This table holds shear modulus, lattice parameter a and elastic constant C12 for 9 crystals with the bcc structure. The values come from SevenNet-0 calculations in SevenNet 0.13.0.

| crystal | shear modulus (GPa) | a (Å) | C12 (GPa) |
|---|---|---|---|
| W | 31.4 | 3.19 | 267 |
| Mo | 16.0 | 3.17 | 217 |
| Fe | 55.6 | 2.85 | 83 |
| Na | 2.2 | 4.20 | 6 |
| K | 2.5 | 5.33 | 2 |
| Ti | 7.1 | 3.25 | 92 |
| Li | 5.1 | 3.43 | 16 |
| Sb | 7.5 | 3.78 | 48 |
| Ta | 10.8 | 3.32 | 183 |

Where the shear modulus is higher, the lattice parameter a is mostly smaller. W runs against this: its shear modulus is higher than that of Mo (31.4 GPa against 16.0 GPa), but its lattice parameter a is larger (3.19 Å against 3.17 Å). Fe has the highest shear modulus in the table (55.6 GPa), and Na has the lowest (2.2 GPa).